# Maximum shift of a host atom, defect formation energy and outward shift of the neighbours of point defects in crystals that contain lutetium

Listed here are 13 point defects in crystals that contain lutetium with their maximum shift of a host atom, defect formation energy and outward shift of the neighbours, as calculated with PET-OMat-S in UPET 0.3.1.

```
crystal	crystal structure	defect	max. shift of a host atom (Å)	defect formation energy (eV)	mean outward shift of neighbours (Å)
Lu2TaNbO8	P2	Lu vacancy (site 2 of 2), cell of 23 atoms	0.341	14.3	0.18
Lu2Pd2Pb	P4/mbm	Pd vacancy, cell of 29 atoms	0.105	1.7	-0.02
LuBi2ClO4	P4/mmm	Bi vacancy, cell of 31 atoms	0.192	6.8	0.19
LuCu5	F-43m	Cu-on-Lu antisite, cell of 24 atoms	0.118	2.4	-0.07
LuTe2	P4/nmm	Te vacancy (5-fold site), cell of 23 atoms	0.232	2.7	0.22
SrLu2O4	Cmcm	Lu-on-Sr antisite, cell of 28 atoms	0.283	0.2	-0.21
LuAsO4	I4_1/amd	As vacancy, cell of 47 atoms	1.861	8.5	-0.45
LaLuCO	R3m	C vacancy, cell of 27 atoms	0.174	0.4	0.12
La2LuY3O9	Cm	Lu-on-Y antisite (site 3 of 3), cell of 30 atoms	0.081	-0.2	-0.04
Lu4Se3S	Pm-3m	Lu vacancy (next to 6 Se), cell of 31 atoms	0.076	-0.6	-0.08
LuNi4Sn	F-43m	Lu-on-Ni antisite, cell of 24 atoms	0.126	1.2	0.06
Lu2AgIrBi2	R3m	Ir vacancy, cell of 23 atoms	0.178	1.1	-0.04
LaLuTa2O8	C2	La-on-Ta antisite (site 1 of 2), cell of 24 atoms	0.519	4.4	0.40
```

I find the largest maximum shift of a host atom for the As vacancy in LuAsO4 and the smallest for the Lu vacancy in Lu4Se3S, at 1.861 Å and 0.076 Å respectively. On the whole, the maximum shift of a host atom is larger where the defect formation energy is higher. Compare the Cu-on-Lu antisite in LuCu5 and the Lu-on-Sr antisite in SrLu2O4. Although the defect formation energy of the Cu-on-Lu antisite in LuCu5 (2.4 eV) is higher than that of the Lu-on-Sr antisite in SrLu2O4 (0.2 eV), the maximum shift of a host atom of the Cu-on-Lu antisite in LuCu5 (0.118 Å) is smaller than that of the Lu-on-Sr antisite in SrLu2O4 (0.283 Å). I treat the defects as neutral and take their energies for atoms exchanged with the pure elements.